**Density of states near the Fermi level and mean nearest-neighbour distance of crystals of space group P4/nmm that contain selenium**

The table lists the density of states near the Fermi level and mean nearest-neighbour distance of 7 crystals of space group P4/nmm that contain selenium, calculated with PBE+D3(BJ) in GPAW 26.7.0. Mean atomic masses need no calculation of the kind above. They are read off the chemical formula.

| crystal | DOS within 0.2 eV of the Fermi level (states/eV per atom) | mean nearest-neighbour distance (Å) | mean atomic mass (u) |
|---|---|---|---|
| GaAuSe2 | 0.27 | 2.6481 | 106.16 |
| Sb2Se | 0.44 | 2.9309 | 107.50 |
| CoSe | 1.13 | 2.3075 | 68.95 |
| NiSe | 1.06 | 2.3564 | 68.83 |
| CuSe | 0.67 | 2.4297 | 71.26 |
| Ta2Se | 0.56 | 2.7145 | 146.96 |
| Fe2TeSe | 0.69 | 2.4351 | 79.57 |

Compared pair by pair, the crystal whose mean nearest-neighbour distance is larger usually has the higher mean atomic mass too. Sb2Se and Ta2Se run counter to this tendency. The mean nearest-neighbour distance of Sb2Se (2.9309 Å) exceeds that of Ta2Se (2.7145 Å), whereas the mean atomic mass of Sb2Se (107.50 u) is lower than that of Ta2Se (146.96 u).